## Calculated volume per atom and bulk modulus of crystals of space group P-4m2

This table covers 7 crystals of space group P-4m2. Their volume per atom and bulk modulus were obtained from calculations with r2SCAN+D3(BJ)-ATM in the unnamed code.

| crystal | volume per atom (Å³) | bulk modulus (GPa) |
|---|---|---|
| GaAlAs2 | 22.58 | 76.40 |
| Zn2SeS | 20.87 | 73.72 |
| ZnCdSe2 | 25.33 | 59.87 |
| Hg2SeS | 27.42 | 56.28 |
| Mg2SeS | 24.12 | 56.13 |
| In2SbP | 29.86 | 55.91 |
| Hg2TeSe | 32.04 | 46.69 |

GaAlAs2 shows the highest bulk modulus in the table (76.40 GPa), while Hg2TeSe shows the lowest bulk modulus (46.69 GPa). As the volume per atom increases, the bulk modulus tends to decrease. GaAlAs2 has a larger volume per atom than Zn2SeS (22.58 Å³ against 20.87 Å³), yet its bulk modulus is higher, at 76.40 GPa against 73.72 GPa.